**Calculated density, maximum zone-centre phonon frequency without LO shift and lattice parameter a for crystals of space group I4_1/amd that contain indium**

For 6 crystals of space group I4_1/amd that contain indium, the table gives the density, maximum zone-centre phonon frequency without LO shift and lattice parameter a as calculated with PET-OMAD-S. The calculations were run in UPET 0.3.1. The mean atomic mass in the table is not a result of the calculations. It follows directly from the formula.

| crystal | mean atomic mass (u) | density (g/cm³) | max. phonon at Γ, no LO shift (cm⁻¹) | a (Å) |
|---|---|---|---|---|
| TaInO4 | 60.0 | 8.149 | 875.01 | 6.46 |
| In | 114.8 | 7.195 | 123.08 | 5.85 |
| ScInN2 | 46.9 | 6.552 | 511.69 | 4.59 |
| LiInO2 | 38.4 | 5.831 | 555.12 | 4.33 |
| InPO4 | 35.0 | 5.241 | 1028.56 | 6.71 |
| VInO4 | 38.3 | 5.216 | 901.23 | 6.81 |

Crystals with a higher maximum zone-centre phonon frequency without LO shift mostly have a larger lattice parameter a as well. LiInO2 and In go against this. The maximum zone-centre phonon frequency without LO shift of LiInO2 is higher (555.12 cm⁻¹ against 123.08 cm⁻¹), but its lattice parameter a is smaller than that of In (4.33 Å against 5.85 Å). VInO4 has the largest lattice parameter a in the table, 6.81 Å, and LiInO2 the smallest, 4.33 Å.